## Ionisation energy, electron affinity and band gap of films that contain germanium

I calculated the ionisation energy, electron affinity and band gap of 19 films that contain germanium with PBEsol, using Quantum ESPRESSO, and collect the results in the table below.

```
crystal          crystal structure              film  ionisation energy (eV)  electron affinity (eV)  band gap (eV)
Ge2SnTe2Se(010)                 Cm             6.3 Å                   4.605                    4.34           0.26
GeSnSeS(11-20)                 R3m             6.0 Å                   4.442                    4.08           0.37
Sc2GeTe3Se(100)               Imm2            11.4 Å                   4.742                    4.35           0.39
Ge2Sb2Te5(010)                  Cm             6.0 Å                   4.374                    3.87           0.51
GeSnO4(100)                 Pmn2_1             9.2 Å                   6.697                    6.18           0.51
GeSe(11-20)                    R3m             7.8 Å                   4.841                    4.19           0.65
Si5Ge4C(100)                  Imm2             3.7 Å                   5.074                    4.38           0.69
SiGe(010)                     Ama2  16.6 Å, H-capped                   4.581                    3.88           0.70
Si3Ge(100)                    Fmm2   9.7 Å, H-capped                   4.623                    3.72           0.90
GeSb2Se4(11-20)               R-3m             3.8 Å                   5.219                    4.05           1.17
Ge2SnO6(001)                  C2/c             5.3 Å                   6.932                    5.62           1.31
ZnGeN2(100)                 Pna2_1             5.5 Å                   5.740                    4.13           1.61
SiGeO4(010)                     Pc            15.3 Å                   6.760                    5.12           1.65
SiGe2Sn(11-20)                 R3m   4.1 Å, H-capped                   4.944                    3.12           1.83
MgGeN2(010)                 Pna2_1            13.2 Å                   5.540                    3.31           2.23
MgGeO3(10-11)                  R-3             8.2 Å                   5.894                    3.56           2.34
Si2GeSn(11-20)                P3m1   4.0 Å, H-capped                   5.423                    2.97           2.46
ZrGeO4(101)                 I4_1/a            13.3 Å                   6.130                    2.71           3.42
RbGeCl3(100)                P2_1/m            21.9 Å                   5.806                    2.17           3.64
```

The calculated band gap is smallest for Ge2SnTe2Se(010), with 0.26 eV, and largest for RbGeCl3(100), with 3.64 eV. As a rule, though not without exception, a crystal with a larger electron affinity has a smaller band gap here. The trend breaks down for SiGeO4(010) relative to Ge2Sb2Te5(010). Its electron affinity is larger, at 5.12 eV against 3.87 eV, but its band gap is larger, at 1.65 eV against 0.51 eV. Averaged over the 3 crystals that contain tellurium, the band gap is 0.39 eV. For the other crystals the mean is 1.59 eV.